**Worked example: lattice parameter c and mean nearest-neighbour distance of crystals of space group Fddd that contain tin**

All the values in the table below come from calculations, not measurements: MACE-MPA-0 in MACE was used to work out the lattice parameter c and mean nearest-neighbour distance of 6 crystals of space group Fddd that contain tin.

| crystal | c (Å) | mean nearest-neighbour distance (Å) |
|---|---|---|
| Cs2MnSnTe4 | 26.6627 | 3.0965 |
| NbSn2 | 19.4062 | 2.8918 |
| MnSn2 | 18.5757 | 2.7961 |
| VSn2 | 18.7053 | 2.7913 |
| CrSn2 | 18.4844 | 2.7895 |
| SnO2 | 17.3495 | 1.9463 |

The largest mean nearest-neighbour distance in this table is that of Cs2MnSnTe4, 3.0965 Å, while the smallest is that of SnO2, 1.9463 Å. In most cases, a crystal whose lattice parameter c is larger also has a larger mean nearest-neighbour distance. Compared with MnSn2, VSn2 has the larger lattice parameter c (18.7053 Å against 18.5757 Å), yet its mean nearest-neighbour distance of 2.7913 Å is smaller than the 2.7961 Å of MnSn2.